This table gives the densities of states near the Fermi level of 10 crystals of space group P6_3/mmc. The values come from optB88-vdW calculations run in VASP. These calculations start from structures relaxed with PBEsol. The mean atomic mass is not a result of the calculations. It follows from the formula.

| crystal | DOS within 0.2 eV of the Fermi level (states/eV per atom) | mean atomic mass (u) |
|---|---|---|
| MnSi | 0.98 | 41.51 |
| Fe2Si | 1.02 | 46.59 |
| Co3Si | 1.05 | 51.22 |
| Sc2InC | 0.51 | 54.19 |
| Nb2InC | 0.45 | 78.16 |
| Ti2PbC | 0.54 | 78.74 |
| InCu2 | 0.20 | 80.64 |
| In3Cu | 0.37 | 102.00 |
| Hf2InC | 0.25 | 120.95 |
| InAu2 | 0.27 | 169.59 |

Among these crystals, the density of states near the Fermi level is highest for Co3Si (1.05 states/eV per atom). It is lowest for InCu2 (0.20 states/eV per atom). A higher density of states near the Fermi level tends to go with a lower mean atomic mass. The rule does not hold for every pair. Against the trend, the mean atomic mass of Co3Si is higher than that of MnSi, at 51.22 u against 41.51 u. This holds although the density of states near the Fermi level of Co3Si is higher, at 1.05 states/eV per atom against 0.98 states/eV per atom. The 3 crystals that contain silicon have a mean density of states near the Fermi level of 1.02 states/eV per atom. The other crystals have a mean of 0.37 states/eV per atom.